Calculated shear modulus and density of 18 crystals that contain iron are given below. Method: EAM. Program: LAMMPS.

```
crystal,shear modulus (GPa),density (g/cm³)
FeNi2Pt3 (P2/m),55,16.6
Fe2Co3Cu2Pt7 (P4mm),60,16.4
FeNiPdPt (Pmm2),55,13.3
FeNi2Pt (Heusler),60,13.3
FeCoNiPt (Pmm2),51,13.0
Fe3Co3Ni3PdPt2 (Pm),49,11.9
Fe3CoNiPt (P3m1),75,11.6
Fe4CoNi2Pt (P4/mmm),45,10.7
FeCo2Pd3 (Pmm2),56,10.3
FeCo3Ni3Pd5 (P31m),48,10.1
FeCoNiPd (P4mm),47,9.6
Fe4Pd (R-3m),71,9.0
FeNi6 (C2/m),77,8.8
Fe2Ni3 (Immm),58,8.5
Fe4Co5Ni (P4/mmm),60,8.5
Fe2CoNi (P4mm),46,8.4
Fe3CoNi2 (P3m1),50,8.3
TiFe3Co2 (Cmmm),61,7.6
```

Shear modulus: maximum 77 GPa (FeNi6), minimum 45 GPa (Fe4CoNi2Pt). In this table, density does not follow shear modulus in any clear way. The mean shear modulus is 54 GPa among the 12 crystals that contain cobalt and 63 GPa among the others. For FeNi2Pt and TiFe3Co2, shear modulus is almost the same (60 GPa, 61 GPa), while density is clearly not (13.3 g/cm³, 7.6 g/cm³).